# Computed electron affinity and mean nearest-neighbour distance: films with (11-20) faces

Listed below are 7 films with (11-20) faces together with their electron affinity and mean nearest-neighbour distance. All values were calculated with PBE using GPAW.

| crystal | crystal structure | film | electron affinity (eV) | mean nearest-neighbour distance (Å) |
|---|---|---|---|---|
| GaInS3(11-20) | R3c | 12.9 Å | 4.91 | 2.328 |
| InAlSb2(11-20) | P3m1 | 4.5 Å | 3.70 | 2.690 |
| Al2InP3(11-20) | P3m1 | 6.0 Å | 4.89 | 2.388 |
| Ge2SnTe2Se(11-20) | P3m1 | 6.3 Å | 4.24 | 2.673 |
| CsMgCl3(11-20) | P6_3/mmc | 7.4 Å | 2.02 | 2.694 |
| Li4CdP2(11-20) | R-3m | 10.9 Å | 3.37 | 2.454 |
| Ga2SbAs(11-20) | R3m | 6.4 Å | 4.61 | 2.539 |

Mean nearest-neighbour distance and electron affinity tend to run in opposite directions: where the mean nearest-neighbour distance is larger, the electron affinity is mostly smaller. This does not hold for every pair. Ge2SnTe2Se(11-20) has a larger mean nearest-neighbour distance than Li4CdP2(11-20) (2.673 Å against 2.454 Å), but a larger electron affinity (4.24 eV against 3.37 eV). The mean electron affinity is 4.50 eV for the 3 crystals that contain indium and 3.56 eV for all others. InAlSb2(11-20) and CsMgCl3(11-20) are almost alike in mean nearest-neighbour distance (2.690 Å, 2.694 Å) but clearly apart in electron affinity (3.70 eV, 2.02 eV). Of all crystals in the table, CsMgCl3(11-20) has the smallest electron affinity (2.02 eV) and GaInS3(11-20) the largest (4.91 eV).